For a first look at crystals that contain zinc, the table shows the effective electron mass, density and volume per atom of 11 of them, as calculated with PBE in Quantum ESPRESSO.

```
crystal          structure  electron mass (mₑ)  density (g/cm³)  volume per atom (Å³)
ZnCO3                 R-3c                0.66            4.248                   9.8
Na4MgZnSi2O8            P1                0.43            2.904                  13.1
Mg3Zn2CdO6            P3m1                0.29            4.392                  13.0
Mg3ZnCdO5               Cm                0.28            4.207                  13.1
Zn2SiSnO6               R3                0.24            5.846                  10.6
MgZn3O4              P-43m                0.21            4.803                  12.3
ZnCd3S4              P-4m2                0.13            4.497                  24.5
ZnCd4S5               Imm2                0.12            4.516                  24.8
LiZnN         half-Heusler                0.09            4.825                   9.9
Zn5Te3Se2            I-4m2                0.08            5.328                  27.0
ZnCd4Se5              Imm2                0.06            5.309                  28.5
```

Of all the crystals in the table, ZnCO3 has the largest effective electron mass, 0.66 mₑ, and ZnCd4Se5 has the smallest, 0.06 mₑ. There is a tendency here: a higher density usually goes along with a smaller effective electron mass. Zn2SiSnO6 and ZnCd4S5 go against this. With 5.846 g/cm³, Zn2SiSnO6 has the higher density (for ZnCd4S5 it is 4.516 g/cm³), but the effective electron mass of Zn2SiSnO6, 0.24 mₑ, is larger than that of ZnCd4S5, 0.12 mₑ. The 6 crystals that contain oxygen have a mean effective electron mass of 0.35 mₑ. For the others, the mean is 0.10 mₑ.